For 6 crystals that contain cerium, the table gives the band gaps. These are calculated values, obtained with PBEsol in the unnamed plane-wave code. Note the difference in origin: the mean atomic mass follows from the formula, while the other values were calculated.

| crystal | structure | band gap (eV) | mean atomic mass (u) |
|---|---|---|---|
| CeIn3 | Pm-3m | 0.00 | 121 |
| Ce3CoBr3 | Pm-3m | 0.00 | 103 |
| BaCeO3 | R-3c | 2.25 | 65 |
| CeO2 | P4_2/mnm | 2.12 | 57 |
| CeO2 | fluorite | 1.99 | 57 |
| CeC2 | I4/mmm | 0.00 | 55 |

Splitting the table in two, we find a mean band gap of 2.12 eV for the 3 crystals that contain oxygen and of 0.00 eV for the rest. The band gap and the mean atomic mass do not appear to be related in any clear way here.